This table covers 7 crystals that contain niobium. It shows the Debye temperature and volume per atom of each. The values were computed with PBEsol, using GPAW 26.7.0.

| crystal | elastic Debye temperature (K) | volume per atom (Å³) |
|---|---|---|
| Nb2MnGe (Ama2) | 450.8 | 14.747 |
| NbAs (I4_1md) | 433.3 | 17.132 |
| NbGe (rock salt) | 347.9 | 17.549 |
| NbGe2 (I4/mmm) | 507.2 | 15.938 |
| NbFeAs (half-Heusler) | 476.2 | 14.949 |
| HfNbC2 (P4/nmm) | 647.7 | 11.606 |
| ZrNbCN (P4/mmm) | 732.1 | 11.379 |

The volume per atom ranges from 11.379 Å³ to 17.549 Å³. The low end is ZrNbCN. The high end is NbGe. Crystals with a larger volume per atom mostly have a lower Debye temperature. This is a tendency, not a strict rule. An exception: NbGe2 has a volume per atom of 15.938 Å³, above the 14.747 Å³ of Nb2MnGe. Its Debye temperature, 507.2 K, is higher than the 450.8 K of Nb2MnGe. Among the crystals here, 3 contain germanium. For these, the volume per atom averages 16.078 Å³. For all others it averages 13.767 Å³.